Below are Poisson's ratio, elastic constant C44 and elastic constant C12 of 8 crystals of three elements. All values were calculated in UPET 0.3.1 with PET-OMat-S.

```
crystal,structure,Poisson's ratio,C44 (GPa),C12 (GPa)
Co5Ni2Pt3,P4/mmm,0.1717,132.05,7.3
InBN2,P-4m2,0.2751,111.11,76.8
LiAlAg2,Heusler,0.2914,54.66,59.6
Tl2MoO6,P-31m,0.3334,50.37,119.9
Ti3TaCu2,P4/mmm,0.3494,74.38,85.8
SrAuH3,cubic perovskite,0.3551,22.25,56.2
Bi2TeSe,R-3m,0.3557,35.19,53.3
HgPSe2,R-3m,0.3913,8.88,38.9
```

Crystals with a higher elastic constant C44 mostly have a lower Poisson's ratio. The trend does not hold for Ti3TaCu2 and LiAlAg2. Ti3TaCu2 has the higher elastic constant C44, 74.38 GPa against 54.66 GPa, but its Poisson's ratio is higher, 0.3494 against 0.2914. Of all entries, HgPSe2 has the highest Poisson's ratio and Co5Ni2Pt3 the lowest Poisson's ratio, at 0.3913 and 0.1717.